Crystals of four elements: calculated elastic constant C12, elastic constant C13 and longitudinal speed of sound

Table 1 gives calculated values of elastic constant C12, elastic constant C13 and longitudinal speed of sound for 8 crystals of four elements. The calculations used r2SCAN and were run in VASP.

| crystal | structure | C12 (GPa) | C13 (GPa) | longitudinal speed of sound (km/s) |
|---|---|---|---|---|
| GaHgSbTe | R3m | 27.69 | 27.49 | 3.333 |
| Al4SbAsP2 | P-42m | 56.05 | 55.62 | 6.407 |
| MgCd2Te2Se | P3m1 | 32.74 | 29.04 | 3.533 |
| In2CdSiAs4 | I-42m | 46.77 | 49.83 | 4.440 |
| InBPN | P3m1 | 69.12 | 54.97 | 6.928 |
| CsGeI2Cl | P4/mmm | 5.64 | 11.89 | 3.102 |
| In3AgSb2Te2 | P-4m2 | 24.02 | 35.78 | 3.441 |
| Sr6SiGeO2 | P4/mmm | 22.20 | 22.14 | 5.038 |

Across the table, the longitudinal speed of sound is highest for InBPN and lowest for CsGeI2Cl. The two values are 6.928 km/s and 3.102 km/s. The data show a tendency for the elastic constant C12 and the longitudinal speed of sound to move together. A crystal with a higher elastic constant C12 mostly has a higher longitudinal speed of sound. The trend does not hold for GaHgSbTe relative to Sr6SiGeO2. The elastic constant C12 is higher for GaHgSbTe (27.69 GPa) than for Sr6SiGeO2 (22.20 GPa). The longitudinal speed of sound of GaHgSbTe (3.333 km/s) is nonetheless lower than that of Sr6SiGeO2 (5.038 km/s). The calculations do not establish that all of these crystals can be made. Several exist only as theoretical structures.